## A table of maximum zone-centre phonon frequency without LO shift, density and minimum optical phonon frequency for crystals of space group Pmmm

We used UPET 0.3.1 with PET-MAD-S 1.6 to calculate the maximum zone-centre phonon frequency without LO shift, density and minimum optical phonon frequency of 13 crystals of space group Pmmm. The table shows what came out.

| crystal | max. phonon at Γ, no LO shift (cm⁻¹) | density (g/cm³) | min. optical phonon at Γ (cm⁻¹) |
|---|---|---|---|
| CdSiB4 | 845 | 5.00 | −193.1 |
| TiVC2 | 630 | 5.00 | −299.8 |
| TiPb3F10 | 515 | 7.56 | −277.4 |
| TiTaSi2 | 408 | 7.87 | −75.3 |
| HfVSi2 | 396 | 7.83 | −140.3 |
| Hf2TaVSi4 | 380 | 9.15 | −104.2 |
| ZrHf7Si8 | 342 | 9.20 | −58.3 |
| Ti2NbRu4Mo | 334 | 9.57 | −47.6 |
| HfTi3Ge4 | 304 | 7.69 | −54.3 |
| CsKCa2P2 | 283 | 2.42 | 26.9 |
| Hg4SeS3 | 229 | 9.26 | −148.1 |
| Ca2Sn5Pb | 176 | 6.73 | −28.7 |
| Cd3SnTe2Se2 | 133 | 6.78 | −50.4 |

Ti2NbRu4Mo comes out with the highest density in the table, 9.57 g/cm³, while CsKCa2P2 has the lowest, 2.42 g/cm³. We looked for a link between the maximum zone-centre phonon frequency without LO shift and the density, but in this table there is no clear one.

A quick word on reading the phonon table: any negative value is really an imaginary frequency, so the structure would not stay stable in this form.